**Exercise: band gaps for a set of crystals of space group R-3c**

For this exercise, the band gaps of 7 crystals of space group R-3c were calculated with PW91, using VASP, and collected in the table below. All crystal structures had been relaxed beforehand with PBE. Unlike the other columns, the mean atomic mass was not calculated but taken from the chemical formula.

| crystal | band gap (eV) | mean atomic mass (u) |
|---|---|---|
| YAlO3 | 5.05 | 33 |
| LiNbO3 | 2.40 | 30 |
| Cs6Cl4O | 2.08 | 87 |
| LiBiO3 | 0.57 | 53 |
| In2S3 | 0.28 | 65 |
| Zr3O | 0.00 | 72 |
| Hf3O | 0.00 | 138 |

When the crystals were compared by mean atomic mass and by band gap, a higher mean atomic mass was mostly matched by a smaller band gap. For Cs6Cl4O compared with In2S3, the tendency was reversed. The mean atomic mass was 87 u against 65 u, while the band gap was 2.08 eV against 0.28 eV, so Cs6Cl4O had the higher mean atomic mass and still the larger band gap.

Band gaps from PW91 are usually underestimated compared with measurements.